Calculations with MS2, carried out in VASP 6.6.1, gave the effective hole mass and minimum direct gap of 7 crystals that contain sulfur shown in the table. The geometries used here were taken from earlier relaxations with PBE+D3(BJ).

<table>
<tr><th>crystal</th><th>structure</th><th>hole mass (mₑ)</th><th>minimum direct gap (eV)</th></tr>
<tr><td>WS2</td><td>R3m</td><td>0.619</td><td>1.979</td></tr>
<tr><td>WS2</td><td>P6_3/mmc</td><td>0.631</td><td>1.902</td></tr>
<tr><td>W2MoSeS5</td><td>Cm</td><td>0.680</td><td>1.572</td></tr>
<tr><td>PtSnS4</td><td>C2/m</td><td>0.602</td><td>1.543</td></tr>
<tr><td>WMoS4</td><td>P-6m2</td><td>0.677</td><td>1.540</td></tr>
<tr><td>Sb4TeSeS2I4</td><td>Pm</td><td>1.668</td><td>1.235</td></tr>
<tr><td>Mo2Se3S</td><td>P-6m2</td><td>1.113</td><td>0.905</td></tr>
</table>

A tendency was seen for the minimum direct gap to be smaller in crystals with a larger effective hole mass. An exception was WS2 (P6_3/mmc), whose effective hole mass of 0.631 mₑ exceeded the 0.602 mₑ of PtSnS4, while its minimum direct gap of 1.902 eV was larger than the 1.543 eV of PtSnS4. Grouping the crystals showed that the 3 that contain selenium had an average effective hole mass of 1.154 mₑ, while the remaining ones had an average of 0.632 mₑ.